**Crystals of space group Pa-3: density and lattice parameter a**

For 7 crystals of space group Pa-3, density and lattice parameter a were computed with LDA, using VASP 6.6.1, and are collected below. The mean atomic mass follows from the formula alone and is not an output of the runs. Volumes from LDA tend to be slightly smaller than measured ones, which makes the densities slightly too high.

```
crystal  mean atomic mass (u)  density (g/cm³)  a (Å)
PtSb2                  146.20           10.945  6.433
TaTe2                  145.38            9.416  6.751
InAs                    94.87            6.321  7.360
PdSe2                   88.12            7.724  6.103
GaAs                    72.32            5.927  6.870
TaO2                    70.98           11.285  5.004
AlAs                    50.95            4.113  6.904
```

Of all entries, InAs comes out with the largest lattice parameter a (7.360 Å) and TaO2 with the smallest lattice parameter a (5.004 Å). Crystals with a larger lattice parameter a tend to have a lower density, though not in every case.

Compared with PdSe2, PtSb2 has a larger lattice parameter a, 6.433 Å against 6.103 Å, and nevertheless a higher density, 10.945 g/cm³ against 7.724 g/cm³. The 3 crystals that contain arsenic have a mean lattice parameter a of 7.045 Å, against 6.073 Å for the rest. No steady trend in lattice parameter a appears down the group, as the series AlAs 6.904 Å, GaAs 6.870 Å, InAs 7.360 Å shows.